The effective electron mass and band gap of 7 crystals of space group Pmm2 were calculated with VASP at the MS2 level and are collected in the table. The geometries used here come from an earlier relaxation with PBEsol. Unlike the other columns, the mean atomic mass comes straight from the formula rather than from the calculations.

| crystal | electron mass (mₑ) | mean atomic mass (u) | band gap (eV) |
|---|---|---|---|
| BaSn2PbO6 | 0.25 | 68 | 1.482 |
| TaNb3N4 | 0.47 | 64 | 0.504 |
| BaHf2PbO6 | 0.90 | 80 | 3.678 |
| TiSnPb2O6 | 0.51 | 68 | 2.367 |
| BPC2 | 0.49 | 16 | 0.580 |
| NbPb2BiO6 | 0.57 | 81 | 1.492 |
| Sr2NbBiO6 | 1.84 | 57 | 1.426 |

Crystals with a larger band gap tend to have a higher mean atomic mass as well. Compare BaHf2PbO6 and NbPb2BiO6: 3.678 eV against 1.492 eV for the band gap, but 80 u against 81 u for the mean atomic mass, so the mean atomic mass of BaHf2PbO6 is lower despite its larger band gap. The 4 crystals that contain lead have a mean band gap of 2.255 eV, against 0.837 eV for the rest.